# Formation energy, effective electron mass and minimum direct gap for a set of crystals of space group Immm

Calculations with PBEsol in the unnamed code gave the formation energy, effective electron mass and minimum direct gap of 12 crystals of space group Immm, which are listed here.

<table>
<tr><th>crystal</th><th>formation energy (eV/atom)</th><th>electron mass (mₑ)</th><th>minimum direct gap (eV)</th></tr>
<tr><td>Zr4HfO10</td><td>−3.480</td><td>0.790</td><td>3.48</td></tr>
<tr><td>NaLi2F3</td><td>−2.829</td><td>0.714</td><td>7.47</td></tr>
<tr><td>Hf2SiSnO8</td><td>−2.791</td><td>0.385</td><td>2.04</td></tr>
<tr><td>SrCa2O3</td><td>−2.765</td><td>0.381</td><td>2.83</td></tr>
<tr><td>Hf2GeO6</td><td>−2.640</td><td>0.502</td><td>1.08</td></tr>
<tr><td>SiGe2SnO8</td><td>−1.934</td><td>0.256</td><td>1.96</td></tr>
<tr><td>KNa2Cl3</td><td>−1.879</td><td>0.412</td><td>4.88</td></tr>
<tr><td>Na4AgBr2F3</td><td>−1.829</td><td>0.510</td><td>1.56</td></tr>
<tr><td>Sc2TeS2</td><td>−1.717</td><td>0.506</td><td>1.08</td></tr>
<tr><td>NaLiCu2O2</td><td>−1.044</td><td>0.792</td><td>1.56</td></tr>
<tr><td>Mg2SnSe3</td><td>−0.937</td><td>0.312</td><td>0.94</td></tr>
<tr><td>NaLiCu2S2</td><td>−0.613</td><td>0.413</td><td>1.59</td></tr>
</table>

NaLiCu2S2 shows the highest formation energy, −0.613 eV/atom, while Zr4HfO10 shows the lowest formation energy, −3.480 eV/atom. As a rule, though with exceptions, the crystals with a higher formation energy have a smaller minimum direct gap.

NaLiCu2S2 and Hf2GeO6 run against this tendency: NaLiCu2S2 has the higher formation energy (−0.613 eV/atom against −2.640 eV/atom), yet its minimum direct gap is larger (1.59 eV against 1.08 eV). Although NaLi2F3 and Hf2SiSnO8 differ little in formation energy, with −2.829 eV/atom and −2.791 eV/atom, the minimum direct gap is 7.47 eV for NaLi2F3 and 2.04 eV for Hf2SiSnO8.

These calculations do not establish whether all of the crystals can be made. Some of them exist only on paper.